Point defects in crystals that contain oxygen: calculated density of states near the Fermi level and change in volume per atom

For 9 point defects in crystals that contain oxygen, the density of states near the Fermi level and change in volume per atom were calculated with VASP at the r2SCAN level. The results are given in the table.

```
crystal    crystal structure                      defect  DOS within 0.4 eV of the Fermi level (states/eV per atom)  change in volume (%)
Sr2RuO4               I4/mmm                      25% Cl                                                       0.41                 34.28
Na5In3O4                Pmm2                    16.7% Pb                                                       0.10                  3.11
CrO2                P4_2/mnm  Sc-doped, cell of 24 atoms                                                       0.31                  2.96
Zn2CdCuO4               P3m1                     6.25% F                                                       0.23                  0.92
Hf6O                   P-31c                       25% C                                                       0.54                  0.87
KRu2BiO6                Imm2                     8.33% N                                                       0.26                  0.48
MgCu2O3                 Pmmn                     16.7% N                                                       0.34                 −0.23
Re3MoO12                Pmmm   V-doped, cell of 32 atoms                                                       0.17                 −0.29
LiOsO3                  R-3c  Re-doped, cell of 40 atoms                                                       0.53                 −0.41
```

Within this table, the change in volume per atom shows no recognisable trend with the density of states near the Fermi level. The extremes of the change in volume per atom are given by Sr2RuO4 with 25% Cl with 34.28 % at the upper end and by Re-doped LiOsO3 with −0.41 % at the lower end.